The table lists the band gap, density, mean nearest-neighbour distance and formation energy of 8 crystals of space group R3m that contain sulfur. I calculated all values with PBE in VASP.

| crystal | band gap (eV) | density (g/cm³) | mean nearest-neighbour distance (Å) | formation energy (eV/atom) |
|---|---|---|---|---|
| Mg2Zn3S5 | 2.285 | 3.15 | 2.378 | -1.037 |
| Zn5SeS4 | 1.458 | 4.25 | 2.367 | -0.777 |
| Cd5SeS4 | 0.678 | 4.76 | 2.578 | -0.626 |
| GeSn3TeS7 | 0.173 | 4.35 | 2.547 | -0.248 |
| Cd5TeSe2S2 | 0.000 | 5.12 | 2.636 | -0.568 |
| CdHg4TeS4 | 0.000 | 6.78 | 2.614 | -0.206 |
| MgCu4S5 | 0.000 | 3.88 | 2.281 | -0.380 |
| Hg5SeS4 | 0.000 | 7.24 | 2.606 | -0.135 |

Crystals with a larger band gap mostly have a lower formation energy. Against this trend, GeSn3TeS7 has a formation energy of -0.248 eV/atom, which is higher than the -0.568 eV/atom of Cd5TeSe2S2, although its band gap of 0.173 eV is larger than the 0.000 eV of Cd5TeSe2S2. Along Zn5SeS4 1.458 eV, Cd5SeS4 0.678 eV, Hg5SeS4 0.000 eV, where one element moves down its group, the band gap falls step by step. The volumes calculated with PBE tend to be slightly larger than measured, so the densities are slightly underestimated.